The electron affinity, ionisation energy and band gap of 16 single layers were calculated with HSEsol, using VASP 6.6.1, and are collected in the table. The calculations used structures previously relaxed with PBE.

| crystal | electron affinity (eV) | ionisation energy (eV) | band gap (eV) |
|---|---|---|---|
| MoSe2 | 3.88 | 5.830 | 2.0 |
| CuInS2 | 4.29 | 6.638 | 2.3 |
| SnS2 | 5.12 | 7.442 | 2.3 |
| CrS2 | 4.94 | 6.357 | 1.4 |
| GeSnF8 | 6.25 | 12.478 | 6.2 |
| BiSbBr6 | 4.30 | 7.518 | 3.2 |
| GaInSeS | 4.47 | 6.608 | 2.1 |
| BP | 4.09 | 5.449 | 1.4 |
| Ge2Sb2S5 | 4.92 | 5.893 | 1.0 |
| BSb | 4.21 | 4.826 | 0.6 |
| HfSnS4 | 6.22 | 7.276 | 1.1 |
| Bi2Sb2Te3SeS2 | 4.82 | 5.763 | 0.9 |
| Ge2SeS | 3.17 | 5.040 | 1.9 |
| GeBi2Te4 | 4.32 | 5.633 | 1.3 |
| CdF2 | 4.57 | 10.403 | 5.8 |
| InCuTe2 | 3.85 | 5.374 | 1.5 |

- The ionisation energy of GeSnF8, 12.478 eV, is the highest ionisation energy in the set. At the other end lies BSb, with 4.826 eV.
- The data show a tendency for the band gap to be larger in crystals whose ionisation energy is higher.
- The tendency does not hold for Ge2Sb2S5 relative to Ge2SeS: with 5.893 eV against 5.040 eV, Ge2Sb2S5 has the higher ionisation energy, but its band gap of 1.0 eV is smaller than that of Ge2SeS, 1.9 eV.
- For the 3 crystals that contain tin, the ionisation energy averages 9.065 eV. The other crystals average 6.256 eV.